Below are 9 crystals that contain zirconium with their density of states near the Fermi level, mean nearest-neighbour distance and density. The values come from calculations with r2SCAN, run in VASP.

```
crystal      structure  DOS within 0.2 eV of the Fermi level (states/eV per atom)  mean nearest-neighbour distance (Å)  density (g/cm³)
ZrSi              Cmmm                                                       0.42                                2.731              5.4
Zr2Ti2C3N         R-3m                                                       0.22                                2.226              5.9
Zr2WMoN4            Cm                                                       0.29                                2.205              9.6
ZrNb3Al2C2        P3m1                                                       0.37                                2.371              6.1
Zr6CO             P312                                                       0.54                                2.279              6.4
ZrAs         rock salt                                                       0.49                                2.730              6.8
ZrRu3N4           C2/m                                                       0.48                                2.118              9.1
ZrAl           WC type                                                       1.10                                3.030              4.9
ZrPd3Si2Ge2         Pm                                                       0.47                                2.531              7.7
```

Of these crystals, ZrAl has the largest mean nearest-neighbour distance, at 3.030 Å. ZrRu3N4 has the smallest mean nearest-neighbour distance, at 2.118 Å. Crystals with a higher density mostly have a smaller mean nearest-neighbour distance. An exception is ZrAs. It has a higher density than Zr2Ti2C3N (6.8 g/cm³ and 5.9 g/cm³), yet a larger mean nearest-neighbour distance (2.730 Å and 2.226 Å).